A look at crystals that contain yttrium through their band gaps

For 9 crystals that contain yttrium, we calculated the band gaps with LDA, using VASP. The results are collected in the table that follows. The atomic positions and cell shapes come from an earlier relaxation with PBEsol, a different method from the one used for the values themselves. The mean atomic mass was not computed in the calculations but derived from the formula. Band gaps from LDA generally fall short of the measured ones.

| crystal | structure | band gap (eV) | mean atomic mass (u) |
|---|---|---|---|
| YOF | R-3m | 4.883 | 41.30 |
| LaYBe2O5 | Cc | 4.393 | 36.20 |
| YAlIn2O6 | R3 | 2.527 | 44.15 |
| YAl4N5 | C2/m | 1.738 | 26.69 |
| YBi2BrO4 | P4/mmm | 1.167 | 81.35 |
| Y2BiSb3Br2O8 | I4mm | 0.599 | 64.99 |
| YSc3In2P2N4 | C2/m | 0.000 | 47.62 |
| Y3Si2Br | P-3m1 | 0.000 | 67.13 |
| Y2In3Cd3 | P-6m2 | 0.000 | 107.44 |

The 5 crystals that contain oxygen have a mean band gap of 2.714 eV, while the rest average 0.434 eV. Crystals with a higher mean atomic mass tend to have a smaller band gap. One exception is YBi2BrO4. Its mean atomic mass of 81.35 u is higher than the 47.62 u of YSc3In2P2N4, but its band gap, at 1.167 eV, is larger than that of YSc3In2P2N4, at 0.000 eV.